Band gap, Debye temperature, Young's modulus and maximum zone-centre phonon frequency without LO shift for crystals that contain indium

This section collects band gap, Debye temperature, Young's modulus and maximum zone-centre phonon frequency without LO shift for 13 crystals that contain indium. All values are my own PBEsol results from Quantum ESPRESSO 7.5.

```
crystal      structure  band gap (eV)  elastic Debye temperature (K)  Young's modulus (GPa)  max. phonon at Γ, no LO shift (cm⁻¹)
AlGaIn2Sb4        P3m1           0.00                          219.1                   59.9                                307.60
In2AsP            P3m1           0.00                          259.1                   73.5                                301.63
AlInP2             R3m           1.27                          374.7                   97.8                                418.74
LiInO2        P4_12_12           1.74                          304.0                   60.0                                624.67
Al3InSb2As2       Pmm2           0.38                          286.4                   77.6                                347.39
AlIn2SbP2        I-4m2           0.38                          278.6                   74.9                                379.28
YInAg2         Heusler           0.00                          224.1                   77.5                                164.62
Li2InNi          F-43m           0.00                          320.0                   77.2                                416.73
YAl2InN4         P-42m           1.33                          473.5                  148.0                                658.95
AlInCu2O4         R-3m           0.72                          428.2                  134.7                                751.89
InB3P4           P-43m           0.00                          614.4                  197.5                                643.49
ScAl2InN4        P-42m           2.31                          563.1                  181.8                                663.44
InAs         rock salt           0.00                          240.4                   76.7                                123.44
```

The maximum zone-centre phonon frequency without LO shift is highest for AlInCu2O4 and lowest for InAs. On the whole, the Debye temperature rises with the maximum zone-centre phonon frequency without LO shift, though not for every pair. The tendency does not hold for AlInCu2O4 and InB3P4. Although AlInCu2O4 has the higher maximum zone-centre phonon frequency without LO shift, 751.89 cm⁻¹ compared with 643.49 cm⁻¹, its Debye temperature of 428.2 K is lower than the 614.4 K of InB3P4. I see the same kind of exception when comparing AlGaIn2Sb4 with InAs. The maximum zone-centre phonon frequency without LO shift of AlGaIn2Sb4 is higher, 307.60 cm⁻¹ against 123.44 cm⁻¹, yet the Debye temperature of AlGaIn2Sb4 is lower, 219.1 K against 240.4 K for InAs. Mean maximum zone-centre phonon frequency without LO shift: 257.49 cm⁻¹ for the 3 crystals that contain arsenic, 502.94 cm⁻¹ for the rest.